Listed below are the change in volume per atom and density of states near the Fermi level of 13 point defects in crystals that contain nitrogen, as calculated with PBEsol using the unnamed code.

```json
[
  {"crystal": "TaNbVN3", "crystal structure": "P-6", "defect": "5.56% S", "change in volume (%)": 2.844, "DOS within 0.4 eV of the Fermi level (states/eV per atom)": 0.28},
  {"crystal": "B7P2N5", "crystal structure": "R3m", "defect": "3.57% Si", "change in volume (%)": 0.515, "DOS within 0.4 eV of the Fermi level (states/eV per atom)": 0.10},
  {"crystal": "Sc3InN2", "crystal structure": "P6_3/mmc", "defect": "25% P", "change in volume (%)": 8.218, "DOS within 0.4 eV of the Fermi level (states/eV per atom)": 0.38},
  {"crystal": "WN", "crystal structure": "WC type", "defect": "25% F", "change in volume (%)": 6.896, "DOS within 0.4 eV of the Fermi level (states/eV per atom)": 0.44},
  {"crystal": "Hf2Ti5N7", "crystal structure": "C2/m", "defect": "7.14% C", "change in volume (%)": 0.440, "DOS within 0.4 eV of the Fermi level (states/eV per atom)": 0.37},
  {"crystal": "Sc3GeN2", "crystal structure": "P6_3/mmc", "defect": "As-doped, cell of 36 atoms", "change in volume (%)": 3.740, "DOS within 0.4 eV of the Fermi level (states/eV per atom)": 0.22},
  {"crystal": "TiTaNb2N4", "crystal structure": "P3m1", "defect": "Bi-doped, cell of 32 atoms", "change in volume (%)": 2.999, "DOS within 0.4 eV of the Fermi level (states/eV per atom)": 0.32},
  {"crystal": "ZrHfTi2N4", "crystal structure": "I-4m2", "defect": "V-doped, cell of 32 atoms", "change in volume (%)": -0.377, "DOS within 0.4 eV of the Fermi level (states/eV per atom)": 0.41},
  {"crystal": "TaMoN2", "crystal structure": "P-6", "defect": "16.7% Nb", "change in volume (%)": -0.016, "DOS within 0.4 eV of the Fermi level (states/eV per atom)": 0.49},
  {"crystal": "ZrN", "crystal structure": "Immm", "defect": "25% Hf, +3% biaxial strain in the (110) plane", "change in volume (%)": -0.401, "DOS within 0.4 eV of the Fermi level (states/eV per atom)": 0.32},
  {"crystal": "HfTi3N4", "crystal structure": "Cmmm", "defect": "16.7% Pb", "change in volume (%)": 9.996, "DOS within 0.4 eV of the Fermi level (states/eV per atom)": 0.50},
  {"crystal": "MoN", "crystal structure": "WC type", "defect": "W-doped, cell of 36 atoms", "change in volume (%)": 0.111, "DOS within 0.4 eV of the Fermi level (states/eV per atom)": 0.54},
  {"crystal": "TaN", "crystal structure": "WC type", "defect": "As-doped, cell of 36 atoms", "change in volume (%)": 3.493, "DOS within 0.4 eV of the Fermi level (states/eV per atom)": 0.07}
]
```

Of the crystals listed, W-doped MoN has the highest density of states near the Fermi level (0.54 states/eV per atom) and As-doped TaN the lowest density of states near the Fermi level (0.07 states/eV per atom). When the crystals are compared by density of states near the Fermi level, no consistent trend in the change in volume per atom is observed.